Calculation results for crystals of space group I-4 that contain selenium, band gaps

This table holds calculated band gaps for 12 crystals of space group I-4 that contain selenium. The method was PBE0@PBE, run in GPAW 26.7.0. All structures had first been relaxed with PBEsol. The mean atomic mass comes from the formula alone. No calculation is needed for it.

```
crystal	band gap (eV)	mean atomic mass (u)
MgZnCd2Se4	2.82	78.80
Al2CdSe4	3.68	68.89
ZnAlInSe4	3.06	74.72
ZrSnSe4	2.35	87.64
LiIn2AgSe4	2.38	82.54
ZnAl2Se4	3.93	62.18
Ga2CdSe4	2.97	81.11
BPSe4	2.43	59.61
LiSiBSe4	4.12	51.67
CdGePbSe4	2.69	101.16
ZnIn2Se4	2.47	87.27
Li2AlInSe4	3.82	58.95
```

In band gap, LiSiBSe4 leads the table with 4.12 eV. ZrSnSe4 comes last with 2.35 eV. In most pairs of crystals, the one with the larger band gap has the lower mean atomic mass. Check Ga2CdSe4 and BPSe4 for yourself. Ga2CdSe4 has the larger band gap (2.97 eV, against 2.43 eV for BPSe4), yet its mean atomic mass (81.11 u) is higher than that of BPSe4 (59.61 u). The tendency fails for CdGePbSe4 and LiIn2AgSe4 too. With 2.69 eV against 2.38 eV, CdGePbSe4 has the larger band gap. Its mean atomic mass, 101.16 u, is higher than the 82.54 u found for LiIn2AgSe4.